**Band gap, ionisation energy and electron affinity of films with (11-20) faces**

The table below lists the band gap, ionisation energy and electron affinity of 9 films with (11-20) faces, as calculated with revPBE in SIESTA 5.4.2. All structures were first relaxed with PBEsol, and the calculations were then performed on them.

| crystal | crystal structure | film | band gap (eV) | ionisation energy (eV) | electron affinity (eV) |
|---|---|---|---|---|---|
| ZrZnO3(11-20) | R3c | 5.3 Å | 3.28 | 6.17 | 2.891 |
| Cd3TeSeS(11-20) | P3m1 | 6.5 Å | 1.85 | 5.44 | 3.585 |
| Si5Sn(11-20) | P3m1 | 6.0 Å, H-capped | 1.55 | 4.76 | 3.216 |
| AgInTe2(11-20) | R3m | 6.6 Å | 0.19 | 4.47 | 4.282 |
| Si2Ge3Sn(11-20) | P3m1 | 8.1 Å, H-capped | 1.36 | 4.42 | 3.067 |
| InCuO2(11-20) | R-3m | 6.6 Å | 0.43 | 4.41 | 3.979 |
| Tl3AsSe3(11-20) | R3m | 4.9 Å | 1.82 | 4.27 | 2.447 |
| VAlC2(11-20) | P6_3mc | 6.6 Å | 0.54 | 4.25 | 3.712 |
| LuYO3(11-20) | P3m1 | 5.4 Å | 2.61 | 3.40 | 0.796 |

The band gap and the electron affinity tend to move in opposite directions: where the band gap is larger, the electron affinity is usually smaller. An exception is Cd3TeSeS(11-20). Its band gap of 1.85 eV exceeds the 1.36 eV of Si2Ge3Sn(11-20), but its electron affinity, 3.585 eV, is larger than that of Si2Ge3Sn(11-20), 3.067 eV.